**Data set of net spin moment per atom and density of states near the Fermi level for crystals that contain chromium**

The net spin moment per atom and density of states near the Fermi level given here for 17 crystals that contain chromium were obtained by calculation, using PBEsol as implemented in FLEUR MaX-R8.1. All crystal structures in this set come from an earlier relaxation with PBE.

\begin{tabular}{lrrr}
\hline
crystal & structure & net moment per atom (μB) & DOS within 0.2 eV of the Fermi level (states/eV per atom) \\
\hline
CrW2N3 & P-6m2 & 0.286 & 0.77 \\
NbCr3C4 & Pmmm & 0.491 & 0.86 \\
CrB2 & P6/mmm & 0.316 & 0.77 \\
ZrCrRu2 & P4/mmm & 0.545 & 1.10 \\
NbCr3N4 & P4/mmm & 0.940 & 0.66 \\
ZrCrN2 & P-6m2 & 0.718 & 0.52 \\
VCr3C4 & Pmmm & 0.297 & 0.92 \\
Lu2VCrO6 & P4/mmm & 0.422 & 0.35 \\
VCrAs2 & P-3m1 & 0.840 & 0.69 \\
ZrCrN2 & P4/mmm & 0.731 & 0.37 \\
TiVCrN3 & P3m1 & 0.391 & 0.53 \\
Zr2CrB2 & P4/mbm & 0.165 & 0.73 \\
CrWN2 & Imm2 & 0.330 & 0.59 \\
CrBrCl & P4/nmm & 1.333 & 1.39 \\
Cr3Fe3Ge2 & P-6m2 & 0.712 & 0.91 \\
LaCrGe3 & P6\_3/mmc & 0.261 & 0.39 \\
BaCrSb2 & I4/mmm & 0.989 & 0.53 \\
\hline
\end{tabular}

CrBrCl has the highest density of states near the Fermi level in this set, 1.39 states/eV per atom, while Lu2VCrO6 has the lowest, 0.35 states/eV per atom. Comparing the density of states near the Fermi level with the net spin moment per atom across the table, no clear pattern appears.